Calculated band gap and effective hole mass for crystals that contain aluminium

This entry collects band gap and effective hole mass of 10 crystals that contain aluminium. We calculated everything with r2SCAN, using VASP. The structures used here were relaxed with PBEsol first.

\begin{tabular}{lrr}
\hline
crystal & band gap (eV) & hole mass (mₑ) \\
\hline
MgAl4CdO8 (F-43m) & 4.28 & 1.1 \\
Sc2AlGaO6 (P-6m2) & 3.84 & 1.2 \\
Al6GaN7 (R3m) & 3.42 & 0.7 \\
AlBiO3 (R3m) & 3.06 & 1.4 \\
Al3As2P (Cc) & 1.81 & 0.3 \\
Al2CS (R3m) & 1.18 & 0.5 \\
AlIn2N3 (Cm) & 0.95 & 0.4 \\
AlIn2As3 (C222\_1) & 0.93 & 0.2 \\
Al5Sb3AsP (R3m) & 0.74 & 0.2 \\
Al2GaPN2 (Cm) & 0.39 & 0.4 \\
\hline
\end{tabular}

On average, the effective hole mass is 1.2 mₑ for the 3 crystals that contain oxygen and 0.4 mₑ for the others. There is a general tendency for a larger band gap to come with a larger effective hole mass. MgAl4CdO8 and AlBiO3 don't fit this. The band gap of MgAl4CdO8 is larger (4.28 eV vs. 3.06 eV), but its effective hole mass of 1.1 mₑ is smaller than the 1.4 mₑ of AlBiO3. AlIn2As3 also goes against the trend when compared with Al2GaPN2. It has the larger band gap, 0.93 eV to 0.39 eV, and still its effective hole mass of 0.2 mₑ is smaller than the 0.4 mₑ found for Al2GaPN2.